# The net spin moments per atom of crystals that contain oxygen

This table collects calculated values of net spin moments per atom for 10 crystals that contain oxygen. The calculations used HSE06 as implemented in the unnamed code. A separate relaxation with PBEsol supplied the crystal structures. The mean atomic mass is not a result of the calculations. It follows directly from the formula.

| crystal | net moment per atom (μB) | mean atomic mass (u) |
|---|---|---|
| Fe2O3 (R-3c) | 0.4 | 31.9 |
| Zr3VO8 (Pm-3m) | 0.1 | 37.7 |
| TiNi4SnO8 (F-43m) | 0.6 | 37.8 |
| MgZnCdCuO4 (Pm) | 0.1 | 41.2 |
| HfTi2MoO8 (Cmm2) | 0.2 | 41.5 |
| Sr2FeTeO6 (I4/m) | 0.4 | 45.5 |
| Ba2VMnO6 (Pmm2) | 0.3 | 47.7 |
| La2AlRuO6 (Fm-3m) | 0.1 | 50.2 |
| In2CuO4 (spinel) | 0.1 | 51.0 |
| LaCrPO (P4/nmm) | 0.7 | 59.5 |

Within this set, knowing the net spin moment per atom of a crystal says little about its mean atomic mass.